### Calculation results for crystals of space group Imm2 that contain sulfur, band gaps

This table holds calculated band gaps for 11 crystals of space group Imm2 that contain sulfur. The method was PBEsol, run in Quantum ESPRESSO. The mean atomic mass comes from the formula alone. No calculation is needed for it. These calculations do not tell whether each crystal can be made. Some of them are only hypothetical.

| crystal | band gap (eV) | mean atomic mass (u) |
|---|---|---|
| Mg3Zn4Se4S3 | 1.807 | 53.32 |
| CsTlP2S6 | 1.645 | 59.16 |
| MgZn4Se4S | 1.458 | 63.38 |
| Ga2S3 | 1.373 | 47.13 |
| Ba5In4Te4S7 | 1.194 | 94.04 |
| Cd3Pb2SeS4 | 0.950 | 95.88 |
| Cd2HgSeS2 | 0.171 | 94.75 |
| Hg5TeSe2S2 | 0.000 | 135.26 |
| ZnHg4Se3S2 | 0.000 | 116.88 |
| TaNbCS | 0.000 | 79.48 |
| Hg3Se2S | 0.000 | 131.96 |

In most pairs of crystals, the one with the higher mean atomic mass has the smaller band gap. Check Cd3Pb2SeS4 and TaNbCS for yourself. Cd3Pb2SeS4 has the higher mean atomic mass (95.88 u, against 79.48 u for TaNbCS), yet its band gap (0.950 eV) is larger than that of TaNbCS (0.000 eV).

Averaged over the 4 crystals that contain mercury, the band gap is 0.043 eV. Averaged over the others, it is 1.204 eV. Ba5In4Te4S7 and Cd2HgSeS2 have nearly the same mean atomic mass, 94.04 u and 94.75 u. Their band gap differs clearly, 1.194 eV against 0.171 eV.